# Calculated band gap, density and volume per atom of crystals that contain hydrogen

For 14 crystals that contain hydrogen, the band gap, density and volume per atom were calculated with PBE+D4 in CP2K. The values are given below. Mean atomic masses are taken from the formulas, not from the calculations. It should be kept in mind that PBE+D4 usually gives band gaps smaller than those measured.

| crystal | band gap (eV) | density (g/cm³) | volume per atom (Å³) | mean atomic mass (u) |
|---|---|---|---|---|
| Cs3RbH4 (Pm-3m) | 1.80 | 3.3 | 30.46 | 61 |
| Rb2CaH2Cl2 (P4/mmm) | 3.76 | 2.3 | 29.88 | 41 |
| RbH (rock salt) | 2.91 | 2.7 | 26.35 | 43 |
| Sr2HN (R-3m) | 1.79 | 4.0 | 19.56 | 48 |
| SrH2 (fluorite) | 0.78 | 3.0 | 16.28 | 30 |
| LaH2 (rutile) | 0.00 | 4.9 | 15.90 | 47 |
| LaH2 (fluorite) | 0.00 | 5.4 | 14.46 | 47 |
| Ba2H3NO6 (P-62m) | 2.70 | 3.9 | 13.68 | 32 |
| AgPH2O2 (C2/m) | 2.15 | 3.6 | 13.35 | 29 |
| BaLiH3 (cubic perovskite) | 2.31 | 3.9 | 12.42 | 29 |
| MgH2 (rutile) | 3.74 | 1.5 | 9.99 | 9 |
| Li4HN (I4_1/a) | 2.01 | 1.2 | 9.62 | 7 |
| LiAgH3 (R3c) | 0.00 | 4.2 | 9.28 | 24 |
| MgZnH4O4 (P2/m) | 2.94 | 3.2 | 8.25 | 16 |

A higher density tends to go with a smaller band gap, though not in every case. MgZnH4O4 and Li4HN run against this. MgZnH4O4 has the higher density (3.2 g/cm³ against 1.2 g/cm³), but its band gap, 2.94 eV, is larger than the 2.01 eV of Li4HN. A mean band gap of 2.82 eV is found for the 3 crystals that contain rubidium, against 1.67 eV for the rest.